## Films with (010) faces that contain phosphorus: mean nearest-neighbour distance, work function, surface energy and band gap

For 11 films with (010) faces that contain phosphorus we compute the mean nearest-neighbour distance, work function, surface energy and band gap with PBEsol, using GPAW, and collect the results in the table below.

```
crystal         crystal structure    film  mean nearest-neighbour distance (Å)  work function (eV)  surface energy (J/m²)  band gap (eV)
TaNbP2(010)                    Pc   4.7 Å                                 2.48                4.75                  2.332            0.0
AlB3As2P2(010)                 Cm   5.1 Å                                 2.02                5.26                  1.107            0.0
NbMnP(010)                   Pnma   5.4 Å                                 2.38                4.44                  2.932            0.0
TaNbAsP(010)                 Imm2   5.1 Å                                 2.49                4.54                  2.861            0.0
ZrRuP(010)                   Pnma   5.8 Å                                 2.45                4.13                  2.583            0.0
SiGeP2(010)                    Cm   5.2 Å                                 2.31                5.08                  1.050            0.0
TaNbP4(010)                    Cm   9.7 Å                                 2.40                4.52                  2.133            0.0
Ru2AsP(010)                Pmn2_1  16.9 Å                                 2.39                4.67                  2.119            0.0
MoAsP(010)                 Cmc2_1  22.9 Å                                 2.36                4.79                  1.249            0.0
Nb2AsP(010)                  Imm2   8.5 Å                                 2.51                4.63                  2.798            0.0
WP2(010)                   Cmc2_1  22.3 Å                                 2.27                4.95                  1.712            0.0
```

- As a rule, though not without exception, the crystals with the higher surface energy also show the larger mean nearest-neighbour distance.
- NbMnP(010) and TaNbP2(010) depart from the trend. With a surface energy of 2.932 J/m², NbMnP(010) exceeds TaNbP2(010) (2.332 J/m²), yet the mean nearest-neighbour distance of NbMnP(010), 2.38 Å, is smaller than that of TaNbP2(010), 2.48 Å.
- The mean nearest-neighbour distance spans a range from 2.02 Å for AlB3As2P2(010) to 2.51 Å for Nb2AsP(010).